Crystals of space group Amm2: bulk modulus and shear modulus

Ran 11 crystals of space group Amm2 in SevenNet with SevenNet-l3i5. The table lists the resulting bulk modulus and shear modulus.

```
crystal     bulk modulus (GPa)  shear modulus (GPa)
CdGeAs2                     46                11.42
MgZn2CdSe4                  45                11.61
BaTiSe3                     51                14.71
Zn3GaNi3Sb                 123                23.06
Al2Cu5Ag                   120                27.74
CaHf2SnO6                  111                51.54
B4AsP3                     131                64.81
B4SbP3                     187                93.39
B4BiP3                     133                98.31
Fe2WB3                     266               104.22
Nb2WCN2                    305               117.96
```

- Where the shear modulus is higher, the bulk modulus is mostly higher as well.
- CaHf2SnO6 and Zn3GaNi3Sb go against this. Shear modulus: 51.54 GPa for CaHf2SnO6, 23.06 GPa for Zn3GaNi3Sb. Bulk modulus: 111 GPa for CaHf2SnO6, 123 GPa for Zn3GaNi3Sb. So CaHf2SnO6 has the higher shear modulus but the lower bulk modulus.
- Bulk modulus along one group of the periodic table: B4AsP3 131 GPa, B4SbP3 187 GPa, B4BiP3 133 GPa. No steady direction.
- Nb2WCN2 has the highest bulk modulus in the table, 305 GPa. MgZn2CdSe4 has the lowest, 45 GPa.